Mean nearest-neighbour distance and density of states near the Fermi level for a set of crystals that contain nitrogen

The table lists the mean nearest-neighbour distance and density of states near the Fermi level of 13 crystals that contain nitrogen, as calculated with PBEsol in VASP.

| crystal | mean nearest-neighbour distance (Å) | DOS within 0.2 eV of the Fermi level (states/eV per atom) |
|---|---|---|
| Ru2N (rutile) | 1.96 | 0.828 |
| Ti3N (P6_322) | 2.05 | 0.586 |
| V2GaNiN (P4/mmm) | 2.07 | 0.574 |
| Ti2InN (P6_3/mmc) | 2.30 | 0.564 |
| Nb2MoN3 (I4/mmm) | 2.14 | 0.554 |
| Zr2V2C3N (R-3m) | 2.18 | 0.523 |
| Ti4VN5 (Immm) | 2.08 | 0.502 |
| MnCu3N (P4/mmm) | 2.06 | 0.449 |
| Zr4Sn2CN (P-3m1) | 2.47 | 0.407 |
| ZrTiN2 (Pmmn) | 2.15 | 0.374 |
| Zr2Hf3N5 (R-3m) | 2.24 | 0.311 |
| In4SbAs2N (Pmm2) | 2.51 | 0.171 |
| Ta2NbN3 (Cm) | 2.21 | 0.056 |

Values of density of states near the Fermi level extend from 0.056 states/eV per atom, calculated for Ta2NbN3, up to 0.828 states/eV per atom, calculated for Ru2N. A general tendency is observed for the density of states near the Fermi level to fall as the mean nearest-neighbour distance rises. One departure is seen for Ti2InN, whose mean nearest-neighbour distance of 2.30 Å is larger than the 2.06 Å of MnCu3N, while its density of states near the Fermi level of 0.564 states/eV per atom is higher than the 0.449 states/eV per atom of MnCu3N.